# Computed values for crystals that contain manganese: net spin moment per atom and degree of spin polarisation near the Fermi level

This table collects the calculated net spin moment per atom and degree of spin polarisation near the Fermi level of 8 crystals that contain manganese. All values come from r2SCAN calculations carried out in VASP. The geometries were taken from an earlier relaxation with PBE.

```
crystal     structure  net moment per atom (μB)  degree of spin polarisation (%)
Mn3CoNi2P3       Amm2                     1.056                              3.8
MnW              Cmmm                     1.033                              8.2
MnW              R-3m                     1.188                             24.4
Mn3Cu3Sn2       P-6m2                     1.392                             43.8
Mn2Fe3           C2/m                     1.786                             52.0
GdMn2Sb2        P-3m1                     3.172                             84.9
MnCd3O4         Pm-3m                     0.623                             87.9
TiMn2BiO6          R3                     0.100                            100.0
```

Within this set of crystals, the degree of spin polarisation near the Fermi level cannot be read off from the net spin moment per atom. The degree of spin polarisation near the Fermi level ranges from 3.8 % for Mn3CoNi2P3 to 100.0 % for TiMn2BiO6.